# A table of formation energy, volume per atom, lattice parameter c and density for crystals of space group P6/mmm

The table below lists the formation energy, volume per atom, lattice parameter c and density of 7 crystals of space group P6/mmm. All values were calculated with MS1 in VASP 6.6.1.

| crystal | formation energy (eV/atom) | volume per atom (Å³) | c (Å) | density (g/cm³) |
|---|---|---|---|---|
| SrGa2Ag3 | -0.3085 | 20.6 | 4.262 | 7.4 |
| SrGa2Au3 | -0.5779 | 20.2 | 3.997 | 11.2 |
| SrGa2Pt3 | -0.9269 | 18.1 | 3.954 | 12.4 |
| CoPb | 0.3114 | 18.0 | 4.311 | 12.3 |
| SrGa2Ir3 | -0.4459 | 17.5 | 3.911 | 12.7 |
| CoSb | -0.0492 | 16.6 | 4.023 | 9.0 |
| CoSn | -0.1354 | 16.4 | 4.165 | 9.0 |

In this table, a higher formation energy mostly comes with a larger lattice parameter c. We should read this as a tendency, since not every pair of crystals follows it. One exception is given by CoSb and SrGa2Ag3, with values of formation energy of -0.0492 eV/atom and -0.3085 eV/atom and values of lattice parameter c of 4.023 Å and 4.262 Å. Here the crystal with the higher formation energy, CoSb, has the smaller lattice parameter c. Among these crystals, the lattice parameter c is largest for CoPb, where it reaches 4.311 Å. It is smallest for SrGa2Ir3, at 3.911 Å.